For this numerical experiment the density and mean nearest-neighbour distance of 13 crystals that contain tellurium were calculated with PBEsol, using VASP, and the results are collected in the following table. The mean atomic mass in the table is not a result of the calculations but follows directly from the chemical formula.

| crystal | structure | density (g/cm³) | mean nearest-neighbour distance (Å) | mean atomic mass (u) |
|---|---|---|---|---|
| Hg2PbTeSe2 | Immm | 9.378 | 2.8427 | 149.0 |
| MgHg4Te5 | I-4m2 | 7.078 | 2.8110 | 146.5 |
| CdTe | rock salt | 7.346 | 3.0048 | 120.0 |
| ZnCd4Te5 | R3m | 5.813 | 2.7551 | 115.3 |
| Mg2Ag4Ge2Te7S | P1 | 5.429 | 2.5748 | 96.9 |
| Mg3HgTe3S | P3m1 | 4.646 | 2.6583 | 86.0 |
| LiGaTe2 | R-3m | 5.760 | 2.8530 | 83.0 |
| Sc2GeTe2Se2 | I-4m2 | 5.336 | 2.7711 | 82.2 |
| Cu4TeSe5 | I4/m | 7.156 | 2.5267 | 77.7 |
| Ge4TeSe2S | P4/mmm | 5.719 | 2.7208 | 76.0 |
| GaCuTeS | I2_12_12_1 | 5.452 | 2.3735 | 73.2 |
| Ag2TeO3 | C2/m | 5.906 | 2.0145 | 65.2 |
| Mg5Hg2TeS6 | R3m | 4.041 | 2.4887 | 60.2 |

A general tendency emerges from the data, in that a higher mean atomic mass is usually found in crystals with a larger mean nearest-neighbour distance. One pair that departs from this trend is LiGaTe2 and ZnCd4Te5. Although the mean nearest-neighbour distance of LiGaTe2 is larger (2.8530 Å compared with 2.7551 Å), its mean atomic mass of 83.0 u is lower than the 115.3 u found for ZnCd4Te5.

In the results for Sc2GeTe2Se2 and Mg2Ag4Ge2Te7S, the expected ordering is broken once more, as the mean atomic mass of Sc2GeTe2Se2, 82.2 u, is lower than the 96.9 u of Mg2Ag4Ge2Te7S, even though Sc2GeTe2Se2 has the larger mean nearest-neighbour distance, with 2.7711 Å compared with 2.5748 Å. Of all the crystals listed, CdTe shows the largest mean nearest-neighbour distance (3.0048 Å) and Ag2TeO3 the smallest (2.0145 Å). Hg2PbTeSe2 and LiGaTe2 have nearly the same mean nearest-neighbour distance, 2.8427 Å and 2.8530 Å, but clearly different values of mean atomic mass, namely 149.0 u and 83.0 u.